# Data for point defects in crystals that contain aluminium: calculated distance to the site's neighbours, substitution energy, change in volume per atom and maximum gap near the Fermi level

The table below lists the distance to the site's neighbours, substitution energy, change in volume per atom and maximum gap near the Fermi level of 8 point defects in crystals that contain aluminium. All values were calculated with PBEsol in the unnamed code.

| crystal | crystal structure | defect | mean distance to neighbours (Å) | substitution energy (eV) | change in volume (%) | max. gap near the Fermi level (eV) |
|---|---|---|---|---|---|---|
| Al2GaInN4 | Cm | Si-doped, cell of 32 atoms | 1.80 | 1.755 | 0.20 | 1.37 |
| Al4SbP3 | Cm | Ge-doped, cell of 32 atoms | 2.43 | 1.825 | 0.72 | 0.46 |
| Al4As3P | Amm2 | Hg-doped, cell of 64 atoms | 2.57 | 1.928 | 0.54 | 1.13 |
| Ba3AlAs3 | Cmce | Cs-doped, cell of 28 atoms | 3.51 | 2.136 | 0.97 | 0.67 |
| Al3InN4 | P3m1 | Zn-doped, cell of 32 atoms | 2.01 | 4.136 | 0.82 | 1.45 |
| ZnAlNO | Pmc2_1 | Cl-doped, cell of 32 atoms | 2.32 | 4.825 | 4.89 | 1.78 |
| Al3InO6 | R3 | Ge-doped, cell of 40 atoms | 1.93 | 5.713 | 1.62 | 3.23 |
| MgAl2O4 | spinel | Ge-doped, cell of 56 atoms | 2.07 | 5.768 | 1.43 | 3.52 |

Of the crystals listed, Cl-doped ZnAlNO has the largest change in volume per atom, at 4.89 %, and Si-doped Al2GaInN4 has the smallest change in volume per atom, at 0.20 %. The change in volume per atom and the substitution energy tend to go together here. Where the change in volume per atom is larger, the substitution energy is mostly higher as well. Cl-doped ZnAlNO and Ge-doped MgAl2O4 show an exception. The change in volume per atom is larger for Cl-doped ZnAlNO (4.89 %, against 1.43 % for Ge-doped MgAl2O4), yet the substitution energy of Cl-doped ZnAlNO is lower: 4.825 eV against 5.768 eV. The 3 crystals that contain oxygen have a mean change in volume per atom of 2.65 %. For the others the mean is 0.65 %. Only neutral defects are included. Their energies are given for exchange of atoms with the pure elements.